What follows is a table of 10 crystals of two elements, each given with its volume per atom and formation energy. None of these figures was measured: they come from calculations with r2SCAN, carried out in GPAW 26.7.0.

| crystal | volume per atom (Å³) | formation energy (eV/atom) |
|---|---|---|
| PbS (P4_2/mmc) | 32.165 | −0.244 |
| Te3Se (Im-3m) | 29.643 | 0.133 |
| Na2Se3 (Cmc2_1) | 24.685 | −0.779 |
| PtSb (P6_3/mmc) | 24.584 | −0.223 |
| ZrS (zinc blende) | 23.465 | −1.184 |
| Si5Pb (P3m1) | 22.955 | 0.219 |
| Ta3Sb2 (R-3m) | 21.194 | −0.095 |
| BaO (NiAs type) | 20.882 | −2.690 |
| Zn3Ag5 (Amm2) | 16.065 | −0.013 |
| NbB2 (P6/mmm) | 9.219 | −0.757 |

The largest volume per atom in the table belongs to PbS (32.165 Å³), the smallest to NbB2 (9.219 Å³). No consistent connection between volume per atom and formation energy can be read from these values. Ta3Sb2 and BaO have nearly the same volume per atom, 21.194 Å³ and 20.882 Å³, but clearly different formation energies: −0.095 eV/atom and −2.690 eV/atom.